Calculation record: density and minimum optical phonon frequency of crystals that contain platinum

The table lists the calculated density and minimum optical phonon frequency of 7 crystals that contain platinum. All values were obtained with PW91 in GPAW 26.7.0.

```
crystal,structure,density (g/cm³),min. optical phonon at Γ (cm⁻¹)
Hg2Pt,antifluorite,14.30,80
Ag3Pt,Cu3Au type,12.60,106
Cu3Pt,Cu3Au type,12.27,132
LuPtSb,half-Heusler,11.68,129
PdPtSi,half-Heusler,11.56,167
YPtSb,half-Heusler,9.33,122
Al2Pt,antifluorite,7.86,228
```

Of all entries, Al2Pt has the highest minimum optical phonon frequency (228 cm⁻¹) and Hg2Pt the lowest minimum optical phonon frequency (80 cm⁻¹). As a tendency, the crystals with the higher minimum optical phonon frequencies have the lower densities. Compared with YPtSb, Cu3Pt has a higher minimum optical phonon frequency (132 cm⁻¹ against 122 cm⁻¹) but a density that is higher (12.27 g/cm³ against 9.33 g/cm³). This pair runs against the tendency.